# A survey of crystals that contain magnesium: computed basal-plane phonon-limited electron mobility at 300 K, shear modulus, isotopically pure lattice thermal conductivity at 300 K and electronic permittivity

Calculations with Quantum ESPRESSO at the PBEsol level supply the basal-plane phonon-limited electron mobility at 300 K, shear modulus, isotopically pure lattice thermal conductivity at 300 K and electronic permittivity of the 7 crystals that contain magnesium assembled in the table. The mobility also draws on other calculations: HSE06 bands from VASP, and GGA electron–phonon couplings from Quantum ESPRESSO.

\begin{tabular}{lrrrr}
\hline
crystal & basal-plane phonon-limited electron mobility at 300 K (cm²/(V s)) & shear modulus (GPa) & lattice thermal conductivity at 300 K, single isotopes (W/(m K)) & electronic relative permittivity \\
\hline
MgO (wurtzite) & 126.7 & 41 & 105.5 & 3.06 \\
MgZnO2 (R3m) & 196.6 & 42 & 44.3 & 3.88 \\
MgZnO2 (P3m1) & 205.8 & 42 & 43.7 & 3.81 \\
Mg2ZnO3 (I4/mmm) & 269.9 & 105 & 18.4 & 3.90 \\
MgSe (wurtzite) & 293.2 & 14 & 18.1 & 4.77 \\
MgZnO2 (R-3m) & 220.0 & 85 & 10.7 & 4.08 \\
MgSe (NiAs type) & 113.5 & 35 & 5.2 & 6.78 \\
\hline
\end{tabular}

Taken together, the entries show the isotopically pure lattice thermal conductivity at 300 K falling as the electronic permittivity grows in most cases, so that a higher electronic permittivity mostly goes with a lower isotopically pure lattice thermal conductivity at 300 K. A counterexample is provided by MgZnO2 (R3m), whose electronic permittivity is higher than that of MgZnO2 (P3m1) (3.88 against 3.81) while its isotopically pure lattice thermal conductivity at 300 K is higher (44.3 W/(m K) against 43.7 W/(m K)).